Computed distance to the site's neighbours and change in volume per atom for a set of gallium-doped crystals

Calculated distance to the site's neighbours and change in volume per atom are given below for 19 gallium-doped crystals. All values were obtained with GFN1-xTB using tblite.

| crystal | crystal structure | defect | mean distance to neighbours (Å) | change in volume (%) |
|---|---|---|---|---|
| Si3Ge5 | P3m1 | Ga-doped, cell of 72 atoms | 2.53 | 0.225 |
| Si5Ge2Sn | P3m1 | Ga-doped, cell of 32 atoms | 2.49 | −1.457 |
| Ge | P6_3/mmc | Ga-doped, cell of 36 atoms | 2.55 | 0.462 |
| SiGe | Pm | Ga-doped, cell of 24 atoms | 2.50 | 1.613 |
| SiC | R3m | Ga-doped, −1% biaxial strain in the (111) plane, cell of 32 atoms | 2.05 | 0.748 |
| Si3Ge3Sn2 | P3m1 | Ga-doped, cell of 32 atoms | 2.45 | −0.939 |
| Ge3Sn | Fmm2 | Ga-doped, cell of 32 atoms | 2.56 | −0.444 |
| SiGe6C | P3m1 | Ga-doped, cell of 32 atoms | 2.48 | 0.797 |
| SiGe4Sn3 | P3m1 | Ga-doped, cell of 32 atoms | 2.55 | 0.366 |
| Si4SnC5 | P3m1 | Ga-doped, cell of 30 atoms | 2.11 | 1.228 |
| Al3As2P | I-4m2 | Ga-doped, cell of 30 atoms | 2.49 | 0.542 |
| Si2GeSn | P-4m2 | Ga-doped, cell of 32 atoms | 2.49 | 0.751 |
| Si5GeSnC5 | P3m1 | Ga-doped, cell of 36 atoms | 2.16 | 0.787 |
| SiGeSn | P-3m1 | Ga-doped, cell of 24 atoms | 2.55 | 1.055 |
| SiGe2Sn | Pmn2_1 | Ga-doped, cell of 32 atoms | 2.52 | −0.477 |
| Pd | fcc | Ga-doped, cell of 27 atoms | 2.81 | −0.754 |
| Al4As3P | R3m | Ga-doped, +3% biaxial strain in the (0001) plane, cell of 32 atoms | 2.52 | 0.220 |
| RuO2 | P4_2/mnm | Ga-doped, cell of 24 atoms | 1.97 | −0.970 |
| Al5InP6 | Cm | Ga-doped, cell of 24 atoms | 2.45 | 0.025 |

Knowing the distance to the site's neighbours of a crystal in this set gives little indication of its change in volume per atom. A similar distance to the site's neighbours does not guarantee a similar change in volume per atom: Ga-doped Si3Ge5 and Ga-doped SiGe have a distance to the site's neighbours of 2.53 Å and 2.50 Å, but a change in volume per atom of 0.225 % and 1.613 %.